## Results for crystals that contain tin: density, Fermi velocity, formation energy and volume per atom

The table lists the density, Fermi velocity, formation energy and volume per atom of 7 crystals that contain tin, calculated with r2SCAN in the unnamed code.

```
crystal	structure	density (g/cm³)	mean Fermi velocity (×10⁵ m/s)	formation energy (eV/atom)	volume per atom (Å³)
Be3Sn	P-6m2	4.2	7.96	0.83	14.280
SnPb	I-4m2	9.0	12.76	0.12	30.036
InAgSn	Amm2	8.2	11.58	0.06	23.070
NiSnSb	half-Heusler	7.9	7.16	-0.04	20.911
AuSn	P2_1/m	11.8	10.56	-0.10	22.166
InAuSn	half-Heusler	9.8	11.23	-0.19	24.335
MgCuSn	half-Heusler	5.8	10.22	-0.19	19.658
```

A tendency was seen for the volume per atom to be larger in crystals with a higher Fermi velocity. For Be3Sn and NiSnSb, the relation was reversed: Be3Sn had the higher Fermi velocity (7.96 ×10⁵ m/s, compared with 7.16 ×10⁵ m/s), yet its volume per atom (14.280 Å³) was smaller than that of NiSnSb (20.911 Å³). With 30.036 Å³, SnPb showed the largest volume per atom of all entries. At the other end, the volume per atom of Be3Sn was 14.280 Å³.